## Work function, mean nearest-neighbour distance and surface energy across films with (111) faces

For 9 films with (111) faces, the work function, mean nearest-neighbour distance and surface energy were calculated with r2SCAN using the unnamed code, and the results are collected below.

```
crystal       crystal structure    film  work function (eV)  mean nearest-neighbour distance (Å)  surface energy (J/m²)
Ac3La(111)           Cu3Au type   6.3 Å                3.11                                 3.66                   0.60
CoSi2(111)             fluorite  18.6 Å                5.25                                 2.29                   1.71
V(111)                      bcc  16.2 Å                3.90                                 2.46                   2.97
ThTl3(111)           Cu3Au type   8.2 Å                3.78                                 3.28                   0.76
Sc6In2O(111)              Fm-3m  10.3 Å                3.90                                 2.43                   1.30
YB6(111)                  Pm-3m  11.7 Å                4.16                                 1.80                   1.42
Al(111)                     fcc  11.7 Å                4.16                                 2.82                   0.97
NiSi2(111)             fluorite  18.7 Å                4.63                                 2.31                   1.14
La3In(111)           Cu3Au type  11.7 Å                3.07                                 3.39                   0.79
```

In general, where the mean nearest-neighbour distance is larger, the work function is smaller, with some exceptions. Al(111) does not fit this tendency. Its mean nearest-neighbour distance is larger than that of Sc6In2O(111) (2.82 Å against 2.43 Å), yet its work function is larger (4.16 eV against 3.90 eV). The mean nearest-neighbour distance ranges from 1.80 Å for YB6(111) up to 3.66 Å for Ac3La(111).